### Band gap and effective hole mass for crystals of two elements: calculated values

Below, the band gap and effective hole mass are listed for 12 crystals of two elements. These values were obtained from calculations with GLLB-SC in GPAW 26.7.0. The calculations were done on structures that had previously been relaxed with rev-vdW-DF2. The mean atomic mass is not a result of the calculations but follows directly from the formula.

| crystal | structure | band gap (eV) | hole mass (mₑ) | mean atomic mass (u) |
|---|---|---|---|---|
| BN | Fmm2 | 6.0 | 1.01 | 12.4 |
| SiC | P6_3/mmc | 2.1 | 0.73 | 20.0 |
| MoO3 | Pnma | 3.3 | 1.79 | 36.0 |
| GeF2 | Pnma | 6.5 | 3.12 | 36.9 |
| GeF2 | P2_12_12_1 | 6.3 | 1.98 | 36.9 |
| GeO | Cmc2_1 | 3.2 | 1.19 | 44.3 |
| MoS2 | R3m | 1.4 | 0.78 | 53.4 |
| Sn5O6 | P2_1/c | 3.0 | 0.86 | 62.7 |
| WS2 | R3m | 1.5 | 0.69 | 82.7 |
| MoTe2 | R3m | 1.2 | 1.52 | 117.0 |
| WTe2 | R3m | 1.4 | 0.59 | 146.3 |
| WTe2 | P6_3/mmc | 1.2 | 0.46 | 146.3 |

Where the effective hole mass is larger, the band gap is mostly larger too. This does not hold for MoTe2 and SiC. The effective hole mass of MoTe2 is larger (1.52 mₑ against 0.73 mₑ), but its band gap is smaller, at 1.2 eV against 2.1 eV. The mean effective hole mass is 2.10 mₑ among the 3 crystals that contain germanium and 0.94 mₑ among the others. The effective hole mass ranges from 0.46 mₑ for WTe2 (P6_3/mmc) to 3.12 mₑ for GeF2 (Pnma).